Computed work function, density of states near the Fermi level and surface energy of films with (10-11) faces that contain silver

The table below lists the work function, density of states near the Fermi level and surface energy of 7 films with (10-11) faces that contain silver. I calculated all values with PBEsol in the unnamed code.

| crystal | crystal structure | film | work function (eV) | DOS within 0.2 eV of the Fermi level (states/eV per atom) | surface energy (J/m²) |
|---|---|---|---|---|---|
| Ag4Te3(10-11) | R-3m | 7.2 Å | 5.06 | 0.5 | 0.25 |
| AgAu4(10-11) | R-3m | 9.9 Å | 5.05 | 0.3 | 1.18 |
| Ag2Pd7(10-11) | P-31m | 10.6 Å | 4.95 | 1.5 | 1.81 |
| Ag3Au2(10-11) | R-3m | 9.9 Å | 4.70 | 0.3 | 1.18 |
| Ag(10-11) | P6_3/mmc | 4.2 Å | 4.67 | 0.3 | 1.07 |
| AgSnBi(10-11) | R-3m | 11.5 Å | 4.29 | 0.4 | 0.49 |
| ThAg2(10-11) | P6/mmm | 10.3 Å | 3.60 | 0.8 | 1.24 |

I find the largest work function for Ag4Te3(10-11), 5.06 eV, and the smallest for ThAg2(10-11), 3.60 eV. As far as this table goes, the surface energy does not follow the work function in any recognisable way. A similar work function does not guarantee a similar surface energy. Ag4Te3(10-11) has 5.06 eV and AgAu4(10-11) has 5.05 eV, but their surface energies are 0.25 J/m² and 1.18 J/m².